### Results for crystals of space group P222_1: formation energy and band gap

For 6 crystals of space group P222_1, the table gives the formation energy and band gap. These are calculated values, obtained with PBEsol in SIESTA. Only the mean atomic mass is not a calculated result. It is obtained from the chemical formula.

```
crystal,formation energy (eV/atom),band gap (eV),mean atomic mass (u)
InTlAu2S4,-0.1394,0.00,105.2
GaInAu2S4,-0.3237,0.00,88.3
Ga2AgAuS4,-0.4569,0.55,71.6
AlInAu2S4,-0.4355,0.75,83.0
ScInAu2S4,-0.6412,1.11,85.2
ZrHfSiO6,-3.0628,4.80,43.8
```

Crystals with a higher formation energy mostly have a smaller band gap, though the trend is not strict. Compare AlInAu2S4 and Ga2AgAuS4. The formation energy is higher for AlInAu2S4 (-0.4355 eV/atom against -0.4569 eV/atom), but the band gap of AlInAu2S4 is larger (0.75 eV against 0.55 eV), contrary to the trend.